## Computed density of states near the Fermi level and Fermi velocity of selected crystals of space group R3m

For 16 crystals of space group R3m, the density of states near the Fermi level and Fermi velocity were computed with r2SCAN, using GPAW 26.7.0. The results are given in the table. We took the structures as relaxed with PBEsol and did not relax them again. The mean atomic mass in the table is not a result of the calculations. It follows directly from the formula.

| crystal | DOS within 0.2 eV of the Fermi level (states/eV per atom) | mean Fermi velocity (×10⁵ m/s) | mean atomic mass (u) |
|---|---|---|---|
| AlCuO2 | 0.35 | 1.1 | 30.63 |
| TiCrSiC | 0.92 | 2.4 | 34.99 |
| MoSiC2 | 0.37 | 3.2 | 37.01 |
| KTiPBr | 0.32 | 1.0 | 49.46 |
| VMoC | 0.72 | 3.7 | 52.97 |
| WSiC2 | 0.38 | 3.5 | 58.99 |
| KTiPI | 0.38 | 1.3 | 61.21 |
| HfCrSiC | 0.54 | 2.5 | 67.65 |
| NiCuTeSe | 0.54 | 5.6 | 82.20 |
| Cd2SbCl | 0.17 | 3.8 | 95.51 |
| HfTaCN | 0.28 | 8.1 | 96.36 |
| WMoC | 0.46 | 6.0 | 97.27 |
| TlAuP2 | 0.57 | 6.2 | 115.82 |
| Cd2BiCl | 0.20 | 3.9 | 117.31 |
| AgInTe2 | 0.41 | 6.4 | 119.47 |
| InAgAu | 0.30 | 10.4 | 139.89 |

The Fermi velocity ranges from 1.0 ×10⁵ m/s for KTiPBr to 10.4 ×10⁵ m/s for InAgAu. The mean atomic mass and the Fermi velocity tend to go together in this table: a higher mean atomic mass usually comes with a higher Fermi velocity. Compare KTiPI with MoSiC2. Although KTiPI has the higher mean atomic mass (61.21 u versus 37.01 u), its Fermi velocity of 1.3 ×10⁵ m/s is lower than the 3.2 ×10⁵ m/s of MoSiC2.